### Results for crystals that contain lithium: Young's modulus, formation energy and transverse speed of sound

Calculations with PET-OMat-S in UPET gave the Young's modulus, formation energy and transverse speed of sound of 13 crystals that contain lithium, which are listed in the table.

```
crystal          structure  Young's modulus (GPa)  formation energy (eV/atom)  transverse speed of sound (km/s)
Li2La2Si2Sn         Cmc2_1                  89.98                      -0.588                             2.751
Li4MgBi3            I4/mmm                  41.93                      -0.328                             1.629
Li3FeN2               Ibam                 163.07                      -0.451                             4.582
LiCrS2                C2/m                  92.77                      -1.016                             3.404
LiTl2Bi3Se6           C2/m                  41.09                      -0.518                             1.476
LiAl3           Cu3Au type                  79.47                      -0.090                             3.737
Li3NiC4               Immm                 117.68                       0.126                             4.299
Li2S          antifluorite                  77.34                      -1.361                             4.452
Li3Co4Ni2Ge3          Imm2                 201.72                      -0.279                             3.281
NaLiSi4N6               Cm                 287.72                      -1.134                             6.276
LiSnTeSe               R3m                  48.44                      -0.595                             1.883
LiAg3Pt2H4              C2                  50.21                      -0.058                             1.326
Li4P3C2N              Amm2                  17.88                      -0.212                             2.266
```

The highest transverse speed of sound in the table belonged to NaLiSi4N6 (6.276 km/s), the lowest to LiAg3Pt2H4 (1.326 km/s). A higher transverse speed of sound tended to go with a higher Young's modulus. An exception appeared between Li2S and Li3Co4Ni2Ge3. The transverse speed of sound was 4.452 km/s for Li2S and 3.281 km/s for Li3Co4Ni2Ge3, but the Young's modulus was 77.34 GPa and 201.72 GPa, so the Young's modulus of Li2S was lower. A further departure was recorded for Li4P3C2N relative to LiAg3Pt2H4. Its transverse speed of sound was higher (2.266 km/s against 1.326 km/s), and its Young's modulus was nevertheless lower (17.88 GPa against 50.21 GPa). The 3 crystals that contain nitrogen had a mean transverse speed of sound of 4.375 km/s. The others had a mean of 2.824 km/s.